This section collects transverse speed of sound, bulk modulus and lattice parameter a for 9 crystals with the half-Heusler structure that contain tin. All values are my own MACE-MPA-0 results from MACE.

```
crystal  transverse speed of sound (km/s)  bulk modulus (GPa)   a (Å)
LuAuSn                                1.9               94.79  6.6401
GdAuSn                                1.9               86.84  6.7873
YAuSn                                 2.1               84.27  6.7499
ScAuSn                                2.0               82.34  6.5324
ScPdSn                                2.0               77.24  6.4474
CePdSn                                2.0               76.51  6.7710
YPdSn                                 1.6               65.61  6.6963
LiTbSn                                2.2               45.27  6.6149
LiInSn                                1.3               30.59  6.7693
```

For these crystals, bulk modulus and transverse speed of sound appear unrelated.